### Data: outward shift of the neighbours, maximum shift of a host atom, defect formation energy and gap between filled and empty levels of sulfur vacancies in crystals that contain sulfur

17 sulfur vacancies in crystals that contain sulfur, outward shift of the neighbours, maximum shift of a host atom, defect formation energy and gap between filled and empty levels. All values calculated with PBEsol in GPAW 26.7.0.

| crystal | crystal structure | defect | mean outward shift of neighbours (Å) | max. shift of a host atom (Å) | defect formation energy (eV) | gap between filled and empty levels (eV) |
|---|---|---|---|---|---|---|
| BiSbS3 | C2 | S vacancy (next to 1 Bi and 1 Sb), cell of 29 atoms | −0.801 | 1.53 | 0.7 | 0.732 |
| BaNa2S2 | P-3m1 | S vacancy, cell of 29 atoms | 0.010 | 0.07 | 4.3 | 0.762 |
| TiSn3S8 | R-3m | S vacancy (next to 2 Sn and 1 Ti), cell of 23 atoms | 0.168 | 0.50 | 1.1 | 0.032 |
| Ge4SeS7 | R3m | S vacancy (site 2 of 3), cell of 23 atoms | 0.085 | 0.39 | 0.9 | 0.000 |
| Hf2SnS6 | – | S vacancy (next to 3 Hf), sheet, cell of 26 atoms | 0.311 | 0.51 | 2.7 | 0.000 |
| Mo3Te2S4 | – | S vacancy (site 3 of 4), sheet, cell of 26 atoms | −0.005 | 0.07 | 3.2 | 0.563 |
| LiHS | Pmc2_1 | S vacancy (site 1 of 2), cell of 23 atoms | −1.527 | 1.53 | 2.3 | 3.629 |
| Cd5HgS6 | Cm | S vacancy (site 3 of 6), cell of 23 atoms | −0.230 | 0.69 | 2.8 | 1.179 |
| ZnHgSeS | R3m | S vacancy, cell of 27 atoms | −0.350 | 0.66 | 1.4 | 1.309 |
| K3Na3B2S6 | P-1 | S vacancy (site 2 of 3), cell of 27 atoms | −0.006 | 0.35 | 3.8 | 0.880 |
| Cd3Se2S | P3m1 | S vacancy (site 1 of 2), cell of 35 atoms | −0.361 | 0.84 | 2.8 | 0.825 |
| MgZn2BeS4 | R3m | S vacancy (next to 3 Be and 1 Mg), cell of 31 atoms | −0.001 | 0.58 | 4.6 | 0.887 |
| Hf2Sn2SeS7 | Cm | S vacancy (site 4 of 5), cell of 23 atoms | 0.237 | 0.44 | 1.5 | 0.000 |
| Zn6SeS5 | P3m1 | S vacancy (site 4 of 5), cell of 35 atoms | −0.315 | 0.56 | 3.8 | 1.427 |
| TiS2 | Fd-3m | S vacancy, cell of 23 atoms | 0.292 | 0.34 | 1.8 | 0.000 |
| PbS2 | I4/mcm | S vacancy, cell of 23 atoms | −0.173 | 0.19 | 0.6 | 0.000 |
| PdSeS | P2_12_12_1 | S vacancy, cell of 23 atoms | −0.119 | 0.46 | 1.8 | 0.000 |

Outward shift of the neighbours ranges from −1.527 Å for the S vacancy in LiHS to 0.311 Å for the S vacancy in Hf2SnS6. Outward shift of the neighbours and gap between filled and empty levels tend to move in opposite directions: where outward shift of the neighbours is larger, gap between filled and empty levels is mostly smaller. The S vacancy in BaNa2S2 and the S vacancy in PbS2 depart from this. The outward shift of the neighbours of the S vacancy in BaNa2S2 is larger (0.010 Å against −0.173 Å), but its gap between filled and empty levels is larger (0.762 eV against 0.000 eV). Crystals that contain tin (3 of them) average 0.239 Å in outward shift of the neighbours. The remaining crystals average −0.250 Å.

Defect energies are for neutral defects, with atoms exchanged with the pure elements.